This table lists the volume per atom, formation energy and density of 12 crystals that contain hafnium. All values were calculated with PET-OMAD-S in UPET. These results say nothing about whether each crystal can be made. A few of them are known only on paper.

| crystal | volume per atom (Å³) | formation energy (eV/atom) | density (g/cm³) |
|---|---|---|---|
| CaLa2Hf (P-3m1) | 31.6 | 0.20 | 6.526 |
| HfTi3AlN3 (P-6m2) | 11.7 | -1.62 | 6.937 |
| HfGeSn2N4 (Cm) | 15.2 | -0.43 | 7.439 |
| Hf2Al3 (Fdd2) | 17.8 | -0.42 | 8.181 |
| Hf2ZnCuSi4 (P-4m2) | 15.1 | -0.52 | 8.243 |
| HfTiSiGe (Cmm2) | 16.4 | -0.54 | 8.294 |
| HfNb2CN2 (I4/mmm) | 11.0 | -1.19 | 10.142 |
| HfPtSi2 (Pmn2_1) | 15.2 | -0.71 | 11.730 |
| Hf4Nb2CN5 (P-3m1) | 11.2 | -1.54 | 12.148 |
| ZrHf3Pb8 (Cm) | 24.6 | 0.04 | 12.874 |
| Hf5Nb (Pmm2) | 20.9 | 0.07 | 13.071 |
| Hf2Ir (I4/mcm) | 19.3 | -0.67 | 15.763 |

In this set, CaLa2Hf has the highest formation energy: 0.20 eV/atom. HfTi3AlN3 lies at the other end, with -1.62 eV/atom. Now compare formation energy and volume per atom. Crystals with a higher formation energy mostly have a larger volume per atom as well. This is a tendency, not a strict rule. Here is a case that breaks the rule. HfGeSn2N4 has a formation energy of -0.43 eV/atom, Hf2Ir one of -0.67 eV/atom. So the formation energy is higher for HfGeSn2N4. Its volume per atom is 15.2 Å³, though, and that is smaller than 19.3 Å³ for Hf2Ir.